Results for crystals that contain vanadium: formation energy, volume per atom and net spin moment per atom

For 8 crystals that contain vanadium, the formation energy, volume per atom and net spin moment per atom were calculated with PBE+U using VASP. The results are collected in the following table. The column for mean atomic mass is computed from the formula of each crystal and is independent of the method used.

```
crystal      structure  mean atomic mass (u)  formation energy (eV/atom)  volume per atom (Å³)  net moment per atom (μB)
CaVFeO4           Pnma                 30.12                      -2.511                  11.0                      0.00
SrVB3O7           Cmme                 23.58                      -2.966                   9.5                      0.17
Sr2V3Ag2O10       Fmm2                 41.40                      -2.261                  13.1                      0.06
CaV4Ag3O12        Im-3                 37.97                      -1.942                  10.9                      0.05
YV4Mn3O12         C2/m                 32.47                      -2.514                  10.8                      0.10
Rb3ScV2O8        P-3m1                 37.95                      -2.691                  17.3                      0.00
LiScV2O7            C2                 24.16                      -2.776                  13.5                      0.00
Ti2VPbO7        P2_1/m                 42.35                      -2.885                  12.5                      0.09
```

In general, the volume per atom is smaller where the net spin moment per atom is larger, with some exceptions. Not every pair follows the trend, however. Sr2V3Ag2O10 has a larger net spin moment per atom than CaVFeO4, with 0.06 μB compared with 0.00 μB, but its volume per atom of 13.1 Å³ is larger than the 11.0 Å³ of CaVFeO4.